For 8 films with (110) faces that contain palladium, we calculated the mean nearest-neighbour distance, density of states near the Fermi level, surface energy and work function with PBE in GPAW 26.7.0, and the results are gathered in the table below.

```
crystal        crystal structure    film  mean nearest-neighbour distance (Å)  DOS within 0.2 eV of the Fermi level (states/eV per atom)  surface energy (J/m²)  work function (eV)
MnZnPd2(110)                Pmmm   9.0 Å                                2.637                                                       0.40                    1.2                4.59
NiPdSiGe(110)               Pmm2   4.7 Å                                2.368                                                       0.34                    0.7                4.66
Pd(110)                      fcc   9.7 Å                                2.728                                                       2.35                    1.6                4.90
Ti2Pd(110)                I4/mmm  11.0 Å                                2.699                                                       1.26                    1.9                4.06
PdIr(110)                 P4/mmm   7.8 Å                                2.665                                                       1.42                    2.1                5.24
MnAlNiPd(110)               P4mm   8.3 Å                                2.490                                                       0.47                    1.4                4.59
ScZnAlPd(110)              F-43m   4.5 Å                                2.632                                                       0.63                    1.2                3.86
LiGa2Pd(110)             Heusler   8.8 Å                                2.644                                                       0.36                    0.7                3.67
```

Crystals with a higher surface energy mostly have a higher density of states near the Fermi level as well, although this is a tendency rather than a strict rule. Not every pair follows this. Although Ti2Pd(110) has a higher surface energy than Pd(110) (1.9 J/m² against 1.6 J/m²), its density of states near the Fermi level is lower (1.26 states/eV per atom against 2.35 states/eV per atom).